## Table of minimum optical phonon frequency, mean nearest-neighbour distance and maximum zone-centre phonon frequency without LO shift for crystals that contain silver

We calculated the minimum optical phonon frequency, mean nearest-neighbour distance and maximum zone-centre phonon frequency without LO shift of 8 crystals that contain silver with PET-OMAD-S in UPET 0.3.1. The results are collected in the table. Mean atomic masses are obtained from the chemical formula, not from the calculations.

```
crystal      structure  min. optical phonon at Γ (cm⁻¹)  mean atomic mass (u)  mean nearest-neighbour distance (Å)  max. phonon at Γ, no LO shift (cm⁻¹)
Ag2HgSn          F-43m                               68                 133.8                                2.963                                    99
LiAgB2C2          Imm2                             -116                  26.7                                1.866                                  1071
Ag6AsP          P4/mmm                               33                  94.1                                2.840                                   163
AgSn          I4_1/amd                               32                 113.3                                3.015                                   133
Ag3Hg       Cu3Au type                               95                 131.1                                2.914                                   154
Na2AgSn          F-43m                               82                  68.1                                3.036                                   197
CsKAgAuCl6       F-43m                             -122                  69.0                                2.717                                   276
LiTa2AgTe6        C2/m                               17                 124.2                                2.781                                   437
```

The minimum optical phonon frequency and the mean nearest-neighbour distance tend to rise together: a higher minimum optical phonon frequency usually comes with a larger mean nearest-neighbour distance. Ag3Hg and AgSn run against this tendency. The minimum optical phonon frequency is 95 cm⁻¹ for Ag3Hg and 32 cm⁻¹ for AgSn, but the mean nearest-neighbour distance of Ag3Hg, 2.914 Å, is smaller than that of AgSn, 3.015 Å. A mean minimum optical phonon frequency of 61 cm⁻¹ is found for the 3 crystals that contain tin, against -19 cm⁻¹ for the remaining ones. The highest minimum optical phonon frequency belongs to Ag3Hg (95 cm⁻¹). The lowest belongs to CsKAgAuCl6 (-122 cm⁻¹). The phonon frequencies below follow the usual convention of giving imaginary values as negative numbers. Any such value means the structure is not stable in its present form.